Calculations with r2SCAN in VASP provide the change in volume per atom, distance to the site's neighbours and maximum gap near the Fermi level of the 10 point defects in crystals that contain potassium compiled below.

```
crystal     crystal structure                      defect  change in volume (%)  mean distance to neighbours (Å)  max. gap near the Fermi level (eV)
K3Bi                 P6_3/mmc  Te-doped, cell of 24 atoms                   1.0                           3.8893                                0.23
KBr                 CsCl type  Te-doped, cell of 32 atoms                   2.0                           3.5530                                3.59
KSn2Cl5                I4/mcm  Cs-doped, cell of 32 atoms                   3.2                           3.5356                                3.24
KCl                 CsCl type  Se-doped, cell of 32 atoms                   1.6                           3.3460                                4.43
KNa3I4                  Pm-3m  Se-doped, cell of 32 atoms                  -0.7                           3.1932                                3.75
KBrO3                     R3m                      25% Ba                  -4.0                           2.9379                                3.44
KLaSiS4                P2_1/m                    12.5% Cl                   0.8                           2.9039                                1.18
Rb3KZnP2                  R3m                      25% Se                   5.1                           2.3651                                0.57
KGaF4                   I-4m2  In-doped, cell of 30 atoms                   2.0                           2.0008                                5.64
K2Al2Sb2O7              P-3m1  Sn-doped, cell of 26 atoms                   1.1                           1.9603                                2.38
```

With 5.1 %, Rb3KZnP2 with 25% Se shows the largest change in volume per atom of the crystals listed, whereas KBrO3 with 25% Ba shows the smallest change in volume per atom, -4.0 %. The distance to the site's neighbours shows no systematic dependence on the change in volume per atom among these crystals.